For 10 films with (11-20) faces I ran HSE06 calculations in VASP. The table gives the resulting electron affinity and minimum direct gap. I relaxed all crystal structures with PBEsol before these calculations.

| crystal | crystal structure | film | electron affinity (eV) | minimum direct gap (eV) |
|---|---|---|---|---|
| YAlO3(11-20) | R-3c | 10.5 Å | 1.988 | 5.67 |
| Na3I2Br(11-20) | P-6m2 | 8.6 Å | 2.251 | 4.65 |
| CdTe(11-20) | wurtzite | 4.6 Å | 2.970 | 3.06 |
| CaCdAsBr(11-20) | P-6m2 | 7.2 Å | 2.510 | 2.54 |
| Ga3SbAs2(11-20) | P3m1 | 4.1 Å | 3.501 | 2.21 |
| Al3AsP2(11-20) | P3m1 | 7.8 Å | 4.141 | 2.14 |
| Al2GaP3(11-20) | P3m1 | 9.7 Å | 4.435 | 1.86 |
| Sc3C2F(11-20) | P-3m1 | 9.9 Å | 2.317 | 1.30 |
| AlGaInAs3(11-20) | P3m1 | 6.2 Å | 4.600 | 1.20 |
| GeTe(11-20) | R3m | 10.4 Å | 4.097 | 0.96 |

AlGaInAs3(11-20) has the largest electron affinity in the table, 4.600 eV. YAlO3(11-20) has the smallest, 1.988 eV. Crystals with a larger minimum direct gap mostly have a smaller electron affinity. Compare Ga3SbAs2(11-20) and Sc3C2F(11-20). The minimum direct gap of Ga3SbAs2(11-20) is larger (2.21 eV against 1.30 eV), but its electron affinity, 3.501 eV, is larger than that of Sc3C2F(11-20), 2.317 eV. Mean electron affinity: 4.179 eV for the 3 crystals that contain gallium, 2.896 eV for the rest.